On the effective electron mass, formation energy and volume per atom of crystals of space group Cm

In this section we turn to 9 crystals of space group Cm, whose effective electron mass, formation energy and volume per atom were calculated with PBE using VASP and are set out in the table below. Unlike the other columns, the mean atomic mass requires no calculation of this kind, since it is fixed by the formula alone.

```
crystal       electron mass (mₑ)  mean atomic mass (u)  formation energy (eV/atom)  volume per atom (Å³)
ScAl2N3                    0.341                  23.5                       −1.43                11.808
Ga2B3P2N3                  0.410                  27.6                       −0.30                10.478
Al2Ga3InN6                 0.186                  38.5                       −0.65                12.031
Al2In2BP5                  0.473                  44.9                       −0.27                20.666
BaMgCl2F2                  1.046                  45.1                       −2.96                21.979
Al2GaIn3N6                 0.122                  46.0                       −0.43                13.385
Na3Li2Ag3Se4               0.201                  60.2                       −0.68                24.180
Zn3CdSeS3                  0.137                  60.5                       −0.73                22.451
ZnCdPb4O6                  0.906                  91.9                       −1.04                22.079
```

The mean atomic mass and the volume per atom tend to go together: where the mean atomic mass is higher, the volume per atom is mostly larger as well. The tendency does not hold everywhere. Compared with Na3Li2Ag3Se4, ZnCdPb4O6 has the higher mean atomic mass (91.9 u against 60.2 u) but a volume per atom that is smaller, 22.079 Å³ against 24.180 Å³. BaMgCl2F2 and Al2GaIn3N6 have nearly the same mean atomic mass, 45.1 u and 46.0 u, but their volumes per atom differ clearly, at 21.979 Å³ and 13.385 Å³.